### Table of maximum gap near the Fermi level and maximum atomic spin moment for cadmium-doped crystals

Using VASP 6.6.1 and HSE06, the maximum gap near the Fermi level and maximum atomic spin moment were calculated for 14 cadmium-doped crystals, as listed in the table below. Each crystal structure had first been relaxed with PBEsol, and these calculations build on that.

```
crystal    crystal structure                                                                defect  max. gap near the Fermi level (eV)  max. spin moment of an atom (μB)
LaAlO3                  R-3c                                            Cd-doped, cell of 40 atoms                               5.323                              0.10
LaYO3                   P3m1                                            Cd-doped, cell of 30 atoms                               4.937                              0.10
AlN              zinc blende                                            Cd-doped, cell of 32 atoms                               3.915                              0.13
CsLi2Cl3                Cmcm                                            Cd-doped, cell of 24 atoms                               3.578                              0.30
NaScO2                  R-3m  Cd-doped, +4.5% biaxial strain in the (0001) plane, cell of 28 atoms                               3.347                              0.31
CsLaS2                  R-3m                                            Cd-doped, cell of 28 atoms                               2.882                              0.10
AsI3                       –                                     Cd-doped, sheet, cell of 32 atoms                               2.677                              0.04
AlCuO2                  R-3m                                            Cd-doped, cell of 28 atoms                               2.543                              0.18
AlGaCu2O4              P-3m1                                            Cd-doped, cell of 32 atoms                               2.294                              0.13
AlGaIn2O6              P-6m2                                            Cd-doped, cell of 40 atoms                               2.182                              0.22
Mn3O4               I4_1/amd                                            Cd-doped, cell of 28 atoms                               1.876                              4.43
Ga4Se3S                    –                                     Cd-doped, sheet, cell of 32 atoms                               1.803                              0.17
KFeSe2                  C2/c                                            Cd-doped, cell of 32 atoms                               1.414                              3.55
Li3P                P6_3/mmc    Cd-doped, +2% biaxial strain in the (0001) plane, cell of 72 atoms                               0.687                              0.07
```

In this table, the maximum gap near the Fermi level and the maximum atomic spin moment show no clear relation. Averaged over the 3 crystals that contain lanthanum, the maximum gap near the Fermi level is 4.381 eV. For the rest it is 2.392 eV. The maximum gap near the Fermi level ranges from 0.687 eV for Cd-doped Li3P up to 5.323 eV for Cd-doped LaAlO3.